## Calculated effective hole mass and band gap of crystals that contain caesium

This memo covers 7 crystals that contain caesium. Their effective hole mass and band gap were calculated with VASP using SCAN, and the results are tabulated below. Before these calculations, all structures had been relaxed using r2SCAN. Unlike the other columns, the mean atomic mass is fixed by the formula and not calculated.

| crystal | structure | mean atomic mass (u) | hole mass (mₑ) | band gap (eV) |
|---|---|---|---|---|
| Cs2PdF6 | Fm-3m | 54.0 | 5.2 | 2.913 |
| Cs3HF2 | Immm | 73.0 | 1.8 | 3.617 |
| CsLiMoS4 | F-43m | 52.0 | 1.2 | 1.792 |
| Cs2Te3 | Cmc2_1 | 129.7 | 1.2 | 0.730 |
| Cs2SnAs2 | Ibam | 106.9 | 1.0 | 1.185 |
| CsInMoS4 | F-43m | 67.4 | 0.8 | 1.077 |
| CsKTiAg2Te4 | Pma2 | 105.1 | 0.4 | 1.067 |

The largest band gap belongs to Cs3HF2 (3.617 eV) and the smallest to Cs2Te3 (0.730 eV). There is a general tendency for the effective hole mass to be larger where the band gap is larger. This does not hold for every pair. CsInMoS4 has the larger band gap (1.077 eV against 0.730 eV for Cs2Te3), yet its effective hole mass is smaller: 0.8 mₑ against 1.2 mₑ.